The maximum shift of a host atom, outward shift of the neighbours and gap between filled and empty levels in this table rest on calculations with r2SCAN in VASP 6.6.1 and cover 9 sulfur vacancies.

```
crystal  crystal structure                                               defect  max. shift of a host atom (Å)  mean outward shift of neighbours (Å)  gap between filled and empty levels (eV)
Cd4Se3S               P3m1                          S vacancy, cell of 31 atoms                            0.8                                -0.195                                      1.48
ZnCd3S4              P-43m                          S vacancy, cell of 31 atoms                            0.6                                -0.253                                      2.25
ZnHgS2                 R3m  S vacancy (next to 3 Hg and 1 Zn), cell of 27 atoms                            0.7                                -0.346                                      1.79
Na3AgS2               Ibam                          S vacancy, cell of 23 atoms                            0.4                                -0.402                                      1.49
SnSeS                 Imma                          S vacancy, cell of 23 atoms                            0.4                                 0.099                                      0.25
AlPS4                  I-4                          S vacancy, cell of 29 atoms                            0.6                                -0.311                                      2.73
MgPb3S4               R-3m           S vacancy (next to 6 Pb), cell of 31 atoms                            0.1                                -0.089                                      0.59
MgSO4                 Cmcm                          S vacancy, cell of 35 atoms                            1.1                                -0.409                                      4.59
Cd2SeS                 R3m            S vacancy (site 1 of 2), cell of 31 atoms                            0.7                                -0.214                                      1.40
```

Crystals with a larger outward shift of the neighbours tend to have a smaller gap between filled and empty levels, though not in every case. Against the trend, the gap between filled and empty levels of the S vacancy in ZnCd3S4 is larger than that of the S vacancy in Na3AgS2, 2.25 eV against 1.49 eV, although its outward shift of the neighbours is larger, -0.253 Å against -0.402 Å.